## Crystals of three elements: calculated net spin moment per atom and degree of spin polarisation near the Fermi level

We calculated the net spin moment per atom and degree of spin polarisation near the Fermi level for 7 crystals of three elements and collected the results in the table below. The method was vdW-DF, and the program was SIESTA. The structures used here came from an earlier relaxation with PBE. The mean atomic mass depended only on the formula, so it was not part of the calculated results.

| crystal | structure | net moment per atom (μB) | degree of spin polarisation (%) | mean atomic mass (u) |
|---|---|---|---|---|
| TaFeSe4 | Cmmm | 0.31 | 26.2 | 92.1 |
| FeNi2Pt | P4mm | 1.08 | 64.8 | 92.1 |
| Mn3CoNi4 | Cmmm | 1.83 | 36.5 | 57.3 |
| VMoSe4 | Cmmm | 0.12 | 10.0 | 77.1 |
| SrRuO3 | I4/mcm | 0.37 | 35.0 | 47.3 |
| Al2CoIr | P4/mmm | 0.06 | 22.1 | 76.3 |
| FeCoPt | I4mm | 1.62 | 58.7 | 103.3 |

Of all the crystals, Mn3CoNi4 had the largest net spin moment per atom (1.83 μB), while Al2CoIr had the smallest (0.06 μB). The net spin moment per atom and the degree of spin polarisation near the Fermi level tended to move together. Crystals whose net spin moment per atom was larger mostly had a degree of spin polarisation near the Fermi level that was higher.

The trend breaks for Mn3CoNi4 and FeNi2Pt. Although the net spin moment per atom of Mn3CoNi4 is larger (1.83 μB, compared with 1.08 μB for FeNi2Pt), the degree of spin polarisation near the Fermi level of Mn3CoNi4 is lower (36.5 %, compared with 64.8 %). The mean net spin moment per atom was 1.17 μB for the 3 crystals that contain cobalt and 0.47 μB for all the others.